## Calculated band gap, density, effective electron mass and formation energy of crystals that contain sulfur

Below are the calculated band gap, density, effective electron mass and formation energy of 7 crystals that contain sulfur. All values come from revPBE+D3(BJ) calculations in CP2K 2026.2.

```
crystal,structure,band gap (eV),density (g/cm³),electron mass (mₑ),formation energy (eV/atom)
AlGa2InS6,R3,1.15,4.253,0.116,-0.8663
Zn2Cd3SeS4,R3m,0.72,4.839,0.128,-0.7202
Ag5PS4I2,Amm2,0.98,5.739,0.203,-0.3018
Cd2PbSe2S,I-4m2,1.12,5.581,0.244,-0.4654
Bi2Te2S,R3m,0.52,7.869,0.126,-0.3231
SnS2,CdI2 type,0.83,4.711,0.324,-0.5710
Zn5CdSeS5,P3m1,1.42,4.556,0.165,-0.8333
```

In general, the density is higher where the formation energy is higher. Ag5PS4I2 does not follow this tendency: its formation energy is higher than that of Bi2Te2S (-0.3018 eV/atom compared with -0.3231 eV/atom), yet its density is lower (5.739 g/cm³ compared with 7.869 g/cm³). In this set, AlGa2InS6 has the lowest density, 4.253 g/cm³, and Bi2Te2S the highest, 7.869 g/cm³.